Here we look at 8 films with (11-20) faces. Their ionisation energy, electron affinity and minimum direct gap were calculated with PBE0@PBE, using GPAW, and are given in the table. For the crystal structures we relied on a previous relaxation done with LDA.

| crystal | crystal structure | film | ionisation energy (eV) | electron affinity (eV) | minimum direct gap (eV) |
|---|---|---|---|---|---|
| InAlN2(11-20) | P3m1 | 9.8 Å | 6.40 | 3.60 | 2.803 |
| NaAlSeS(11-20) | R3m | 12.6 Å | 5.88 | 2.20 | 3.711 |
| Zn2CdTe3(11-20) | P3m1 | 4.3 Å | 6.20 | 2.42 | 3.777 |
| Mg2ZnCdO4(11-20) | P3m1 | 8.2 Å | 7.19 | 3.29 | 3.894 |
| SnC(11-20) | wurtzite | 7.1 Å, H-capped | 5.61 | 1.34 | 4.300 |
| Si3Ge(11-20) | P3m1 | 3.8 Å, H-capped | 6.37 | 2.00 | 4.683 |
| Mg3ZnO4(11-20) | P3m1 | 6.4 Å | 7.26 | 2.33 | 4.929 |
| NaNbO3(11-20) | R3c | 5.4 Å | 7.17 | 1.20 | 6.001 |

The minimum direct gap ranges from 2.803 eV for InAlN2(11-20) up to 6.001 eV for NaNbO3(11-20). When we compare the minimum direct gap with the electron affinity, we see that a larger minimum direct gap usually comes with a smaller electron affinity. One case that goes against this is Mg2ZnCdO4(11-20) compared with NaAlSeS(11-20). With a minimum direct gap of 3.894 eV against 3.711 eV, Mg2ZnCdO4(11-20) has the larger minimum direct gap, but its electron affinity of 3.29 eV is larger than the 2.20 eV of NaAlSeS(11-20). The 3 crystals that contain oxygen have a mean minimum direct gap of 4.941 eV, compared with 3.855 eV for the others.